This table summarizes minimum direct gaps of 8 crystals that contain selenium, as computed at the r2SCAN level with the unnamed plane-wave code. All structures had previously been relaxed at the r2SCAN+D3(BJ) level. Mean atomic mass is derived from composition, not from the calculations.

```
crystal,structure,mean atomic mass (u),minimum direct gap (eV)
Sn3SeS5,R3,66.2,1.70
MoSeS,R3m,69.0,1.67
W2Mo3Se7S3,Cm,87.0,1.62
Zr3SeS5,R3,57.0,1.56
AlGa2In3Se3S3,Cm,70.3,1.28
In2SeS,P6_3mc,85.2,1.06
PdSe2,Fd-3m,88.1,0.66
AlGa2Tl3Se3S3,Cm,92.7,0.56
```

Among all entries, Sn3SeS5 has the largest minimum direct gap at 1.70 eV, while AlGa2Tl3Se3S3 has the smallest at 0.56 eV. In general, minimum direct gap falls as mean atomic mass rises in this set. This does not hold for MoSeS and Zr3SeS5: MoSeS has the higher mean atomic mass (69.0 u against 57.0 u), but its minimum direct gap is larger (1.67 eV against 1.56 eV).